**Minimum direct gaps across a set of crystals that contain oxygen**

The table below lists the calculated minimum direct gaps of 19 crystals that contain oxygen, obtained with LDA in GPAW. The structures used here come from a prior relaxation with PBE. Unlike the other columns, the mean atomic mass comes from the formula alone rather than from the calculations.

```
crystal      structure  minimum direct gap (eV)  mean atomic mass (u)
W2MoO9            Cmmm                    0.461                  50.6
Ti3GeO8           P2/m                    1.378                  28.7
Mg3Zn5O8            C2                    1.603                  33.0
SiGe2PbO8           P3                    1.665                  42.4
Si2GeSn3O12         P2                    1.811                  37.6
MgZnO2          Pmc2_1                    1.958                  30.4
HfTiO4            Pmmn                    2.234                  48.4
Bi2O3             Fdd2                    2.272                  93.2
YAl2BiO6         I-42m                    2.566                  44.8
NaHO              Cmcm                    2.612                  13.3
ZrTiO4        P2_12_12                    2.623                  33.8
KAlO2            Fd-3m                    2.703                  24.5
HfTiPb2O6         P4mm                    2.733                  73.7
K6TaNbO16           C2                    2.923                  31.9
ScAl3O6             Pm                    3.088                  22.2
ZrGeO4          P4/nbm                    3.421                  38.0
Ti2GeO6           C222                    3.611                  29.4
ZrHfO4              Pc                    4.106                  55.6
LuTaO4            P2/c                    4.203                  70.0
```

Within this table, the mean atomic mass and the minimum direct gap show no clear relation to each other. The 3 crystals that contain zirconium have a mean minimum direct gap of 3.383 eV, compared with 2.364 eV for the rest.